The table below lists the volume per atom, effective electron mass and density of 11 crystals that contain tellurium, all of which were calculated with LDA in Quantum ESPRESSO 7.5.

<table>
<tr><th>crystal</th><th>structure</th><th>volume per atom (Å³)</th><th>electron mass (mₑ)</th><th>density (g/cm³)</th></tr>
<tr><td>LiGaTe2</td><td>I-42d</td><td>28.11</td><td>0.449</td><td>4.901</td></tr>
<tr><td>CdPbTe2</td><td>R3m</td><td>38.25</td><td>0.396</td><td>6.239</td></tr>
<tr><td>CdPbTe2</td><td>P3m1</td><td>38.08</td><td>0.288</td><td>6.266</td></tr>
<tr><td>CaZnHgTe3</td><td>P3m1</td><td>33.38</td><td>0.054</td><td>5.712</td></tr>
<tr><td>NaSbTe2</td><td>R-3m</td><td>29.77</td><td>0.127</td><td>5.577</td></tr>
<tr><td>Na2Zn3Te4</td><td>P-43m</td><td>28.30</td><td>0.093</td><td>4.905</td></tr>
<tr><td>Li2Zn3Te4</td><td>P-43m</td><td>24.92</td><td>0.114</td><td>5.334</td></tr>
<tr><td>MgZnHgTe3</td><td>P3m1</td><td>30.89</td><td>0.046</td><td>6.031</td></tr>
<tr><td>Al2TeSe</td><td>R3m</td><td>26.63</td><td>0.330</td><td>4.061</td></tr>
<tr><td>LiGa2AgTe4</td><td>I-4</td><td>28.46</td><td>0.117</td><td>5.577</td></tr>
<tr><td>K2AlInTe4</td><td>I-42m</td><td>30.52</td><td>0.278</td><td>4.967</td></tr>
</table>

Among these crystals, CdPbTe2 (P3m1) has the highest density, at 6.266 g/cm³, while Al2TeSe has the lowest, at 4.061 g/cm³. As the density becomes higher, the volume per atom generally becomes larger as well, though a few crystals may depart from this pattern. The comparison between Li2Zn3Te4 and LiGaTe2 runs the other way. Although the density of Li2Zn3Te4 is higher, at 5.334 g/cm³ against 4.901 g/cm³, its volume per atom is smaller, at 24.92 Å³ against 28.11 Å³. Throughout this work the density is taken as the mean atomic mass over the volume per atom. For masses in u and volumes in Å³, this ratio times 1.6605 is the density in g/cm³.